# Computed shear modulus and volume per atom of selected crystals of space group P-43m

Calculations with PBEsol in GPAW 26.7.0 provided the shear modulus and volume per atom of the 8 crystals of space group P-43m in the table.

```
crystal	shear modulus (GPa)	volume per atom (Å³)
In4SbP3	27.95	27.36
NbAg3S4	14.70	26.09
AlIn3N4	64.73	14.04
SiSn3C4	102.48	14.30
Nb4Co4SiGe3	108.69	14.85
Be3HgS4	39.15	16.79
Mn4Se3S	12.94	23.49
TiSi3Ge4	19.78	22.42
```

Among the listed crystals, the shear modulus is highest for Nb4Co4SiGe3 (108.69 GPa) and lowest for Mn4Se3S (12.94 GPa). For most pairs of crystals in the table, the one with the higher shear modulus has the smaller volume per atom. One deviation concerns In4SbP3 and Mn4Se3S: with 27.95 GPa against 12.94 GPa, In4SbP3 has the higher shear modulus, yet its volume per atom, 27.36 Å³, is larger than the 23.49 Å³ of Mn4Se3S. Grouping the table by whether the crystals contain silicon gives a mean shear modulus of 76.98 GPa for those 3 crystals and 31.89 GPa for the others.